Calculated bulk modulus and elastic constant C11 for crystals that contain carbon

This table covers 17 crystals that contain carbon. For each crystal it gives bulk modulus and elastic constant C11. The values come from GFN1-xTB calculations run in tblite.

| crystal | structure | bulk modulus (GPa) | C11 (GPa) |
|---|---|---|---|
| GeSnC12 | R3m | 337.9 | 715.94 |
| GeC7 | P-43m | 383.5 | 694.45 |
| SiC3 | P-4m2 | 314.3 | 602.41 |
| ZrV3C4 | Pm-3m | 233.8 | 492.57 |
| Ti4MoC5 | R-3m | 234.9 | 415.52 |
| Si4SnC5 | P3m1 | 199.4 | 400.45 |
| Ge3C5 | P-43m | 215.0 | 367.37 |
| Si5SnC6 | R3 | 192.4 | 366.84 |
| VSi5C6 | P-4m2 | 174.1 | 365.28 |
| TaSi5C6 | P3m1 | 187.8 | 349.94 |
| Si5CN8 | I-4 | 240.7 | 344.86 |
| GeC | wurtzite | 159.9 | 317.38 |
| GeC | zinc blende | 158.8 | 265.83 |
| TiC | zinc blende | 183.6 | 235.55 |
| Si5Ge2SnC4 | P3m1 | 125.9 | 210.47 |
| Ge2C | Fd-3m | 73.6 | 144.79 |
| Ge3C | P6_3mc | 93.3 | 125.14 |

The highest elastic constant C11 in the table is that of GeSnC12, 715.94 GPa. The lowest is that of Ge3C, 125.14 GPa. The bulk modulus and the elastic constant C11 mostly rise together. Where the bulk modulus is higher, the elastic constant C11 is usually higher too. The tendency does not hold for every pair. For Si5CN8, the bulk modulus is higher than for Si4SnC5 (240.7 GPa and 199.4 GPa), but the elastic constant C11 is lower (344.86 GPa and 400.45 GPa).